The table lists the band gap and electron affinity of 12 sheets that contain selenium. All values were calculated with LDA in GPAW. The crystal structures had been relaxed with r2SCAN+D3(BJ) before these calculations.

```
crystal                        form  band gap (eV)  electron affinity (eV)
HfSn2Se5S                  2 layers            0.3                    5.77
BiSb3Se6                   2 layers            0.3                    5.32
ZrHfSe3S                   2 layers            0.4                    5.50
Zr2HfSe6                   2 layers            0.4                    5.40
Zr2Se3S                single layer            0.4                    5.50
BiSbTe2Se                  2 layers            0.5                    4.58
Sb2TeSe2    turned 180°, Se over Te            0.5                    4.74
BiSbSe3                single layer            0.6                    5.29
ZrHf2Se2S4             single layer            0.8                    5.37
In4Se3S                    2 layers            1.0                    4.68
GaSe                       4 layers            1.1                    4.37
W2SeS3                 single layer            1.8                    4.04
```

The table shows an inverse link. A larger electron affinity mostly comes with a smaller band gap. Compare ZrHfSe3S with BiSb3Se6. The electron affinity is larger for ZrHfSe3S (5.50 eV) than for BiSb3Se6 (5.32 eV). Still, the band gap of ZrHfSe3S is larger, at 0.4 eV against 0.3 eV. The tendency also fails for ZrHf2Se2S4 and BiSbTe2Se. Of the two, ZrHf2Se2S4 has the larger electron affinity, 5.37 eV against 4.58 eV. Even so, its band gap of 0.8 eV is larger than the value of 0.5 eV for BiSbTe2Se.